Crystals of space group R-3m: calculated elastic constant C33, transverse speed of sound and bulk modulus

The values in the table below are the elastic constant C33, transverse speed of sound and bulk modulus of 13 crystals of space group R-3m, calculated with SevenNet-0 using SevenNet.

| crystal | C33 (GPa) | transverse speed of sound (km/s) | bulk modulus (GPa) |
|---|---|---|---|
| Zr3NbO8 | 299.69 | 3.79 | 218 |
| Sc3InN4 | 300.11 | 4.05 | 177 |
| Zn2AlIn3O8 | 239.57 | 3.04 | 145 |
| DyScTe2 | 64.68 | 1.74 | 60 |
| CrMoN2 | 224.99 | 2.65 | 200 |
| Sc6InN7 | 303.82 | 4.33 | 174 |
| LiSbSe2 | 49.18 | 1.83 | 38 |
| YGaN2 | 259.97 | 2.24 | 172 |
| Cd2SeS | 104.16 | 1.92 | 66 |
| TaCrC2 | 307.71 | 2.96 | 254 |
| Y3InN4 | 243.18 | 3.10 | 140 |
| Hf6AlC7 | 388.92 | 3.45 | 243 |
| Sr2Pt3O8 | 151.12 | 2.21 | 123 |

Hf6AlC7 comes out with the highest elastic constant C33 in the table (388.92 GPa), and LiSbSe2 with the lowest elastic constant C33 (49.18 GPa). The bulk modulus and the elastic constant C33 broadly go together here, so that a higher bulk modulus usually comes with a higher elastic constant C33. Not every pair fits, though. CrMoN2 has a bulk modulus of 200 GPa and YGaN2 one of 172 GPa, so CrMoN2 is the one with the higher bulk modulus, and still its elastic constant C33 of 224.99 GPa is lower than the 259.97 GPa of YGaN2. I also found Zr3NbO8 and Sc6InN7 running the other way. The bulk modulus of Zr3NbO8 is higher than that of Sc6InN7, 218 GPa versus 174 GPa, and yet the elastic constant C33 of Zr3NbO8 is lower, at 299.69 GPa versus 303.82 GPa.